# Calculated maximum gap near the Fermi level, substitution energy and distance to the site's neighbours of fluorine-doped crystals

Calculated values (PBEsol, the unnamed code) of the maximum gap near the Fermi level, substitution energy and distance to the site's neighbours are tabulated for 14 fluorine-doped crystals.

\begin{tabular}{lrrrrr}
\hline
crystal & crystal structure & defect & max. gap near the Fermi level (eV) & substitution energy (eV) & mean distance to neighbours (Å) \\
\hline
ThO2 & I4/mmm & F-doped, −2\% biaxial strain in the (001) plane, cell of 24 atoms & 4.142 & 1.6 & 2.4587 \\
MgO & rock salt & F-doped, cell of 32 atoms & 4.059 & 2.7 & 2.2219 \\
La5YO9 & Cm & F-doped, cell of 30 atoms & 3.284 & 0.7 & 2.4920 \\
BN & wurtzite & F-doped, cell of 72 atoms & 3.156 & 6.7 & 1.8306 \\
Na2SO4 & Fddd & F-doped, cell of 28 atoms & 2.931 & 1.0 & 2.1728 \\
MgZnGe2O6 & R3 & F-doped, cell of 40 atoms & 2.660 & 1.2 & 2.1052 \\
Li3AsO4 & Pmn2\_1 & F-doped, cell of 32 atoms & 1.997 & 0.4 & 1.8404 \\
GeO2 & P4\_12\_12 & F-doped, cell of 24 atoms & 1.925 & 0.9 & 2.1373 \\
Ga2O3 & C2/m & F-doped, cell of 30 atoms & 1.913 & 0.8 & 2.0982 \\
GaN & zinc blende & F-doped, cell of 32 atoms & 0.984 & 0.3 & 2.2290 \\
MgSb2O6 & P4\_2/mnm & F-doped, cell of 36 atoms & 0.973 & 0.0 & 2.1628 \\
CdSnO3 & R-3 & F-doped, cell of 40 atoms & 0.897 & -0.5 & 2.2835 \\
MgZn6CdO8 & Cm & F-doped, cell of 32 atoms & 0.692 & -0.1 & 2.2187 \\
InCu7O4 & C2/m & F-doped, cell of 36 atoms & 0.304 & -0.4 & 2.2390 \\
\hline
\end{tabular}

- Maximum gap near the Fermi level: maximum for F-doped ThO2 (4.142 eV), minimum for F-doped InCu7O4 (0.304 eV).
- A higher substitution energy tends to go with a larger maximum gap near the Fermi level, though not in every case.
- An exception is F-doped MgZnGe2O6: its substitution energy is higher than that of F-doped La5YO9 (1.2 eV against 0.7 eV), yet its maximum gap near the Fermi level is smaller (2.660 eV against 3.284 eV).

Neutral defects are assumed throughout. The energies are referred to exchange of atoms with the pure elements.